**Calculated transverse speed of sound and mean nearest-neighbour distance for crystals that contain phosphorus**

This table contains 21 crystals that contain phosphorus with their transverse speed of sound and mean nearest-neighbour distance, calculated with PET-OMat-S in UPET.

| crystal | transverse speed of sound (km/s) | mean nearest-neighbour distance (Å) |
|---|---|---|
| NaLi2P (Heusler) | 3.8 | 2.704 |
| LiPSe2 (P4/mmm) | 2.5 | 2.597 |
| MnCrP2 (P-3m1) | 3.9 | 2.316 |
| Al4AsP2N (Pm) | 4.0 | 2.171 |
| Al2InP2N (I-4m2) | 3.4 | 2.220 |
| ScCo3P2 (P6/mmm) | 3.7 | 2.354 |
| AlGa3Sb3P (R3m) | 2.5 | 2.539 |
| In12Bi2SbAs3P6 (P1) | 2.1 | 2.637 |
| AlBP2 (R3m) | 5.2 | 2.087 |
| MnRhB2P2 (Pm) | 3.8 | 2.087 |
| CaZnNiP2 (I-4m2) | 2.4 | 2.516 |
| Al5SbAs3P (R3m) | 3.3 | 2.472 |
| CuPdP (P-62m) | 1.4 | 2.398 |
| Al5GaSb3As2P (Pm) | 2.9 | 2.525 |
| Al4SbAsP2 (Pmm2) | 3.5 | 2.453 |
| Al2Ga2AsP3 (Fmm2) | 3.6 | 2.394 |
| In3P2N (P3m1) | 2.5 | 2.384 |
| Ga2AsP (P3m1) | 3.0 | 2.416 |
| In4As3P (R3m) | 2.3 | 2.641 |
| MgSiP2 (I-42d) | 3.8 | 2.337 |
| Li6VPO8 (Pm) | 4.0 | 1.768 |

Mean nearest-neighbour distance ranges from 1.768 Å for Li6VPO8 to 2.704 Å for NaLi2P. Crystals with a larger mean nearest-neighbour distance tend to have a lower transverse speed of sound. The tendency does not hold for NaLi2P compared with CuPdP. Although NaLi2P has the larger mean nearest-neighbour distance (2.704 Å, against 2.398 Å for CuPdP), its transverse speed of sound of 3.8 km/s is higher than the 1.4 km/s of CuPdP. Mean nearest-neighbour distance is almost equal for CuPdP (2.398 Å) and Al2Ga2AsP3 (2.394 Å), whereas transverse speed of sound is 1.4 km/s and 3.6 km/s respectively.

Some of these crystals exist only on paper. Calculations of this kind cannot show which of them can be made.